## Crystals with the zinc-blende structure: band gap and volume per atom

Using VASP 6.6.1 and the LAK method, we computed the band gap and volume per atom for 6 crystals with the zinc-blende structure, and the table gathers them in one place.

```
crystal,band gap (eV),volume per atom (Å³)
GeC,2.369,12.23
ZnSe,2.135,23.76
CdO,0.187,17.20
InSb,0.000,37.53
BeS,4.113,14.64
SiGe,1.181,22.15
```

The volume per atom ranges from 12.23 Å³ for GeC up to 37.53 Å³ for InSb. As a rule of thumb, the volume per atom runs against the band gap here. A crystal whose band gap is larger mostly has a volume per atom that is smaller. One exception is ZnSe. Its band gap of 2.135 eV is larger than the 0.187 eV of CdO, but its volume per atom, at 23.76 Å³, is larger than that of CdO, at 17.20 Å³.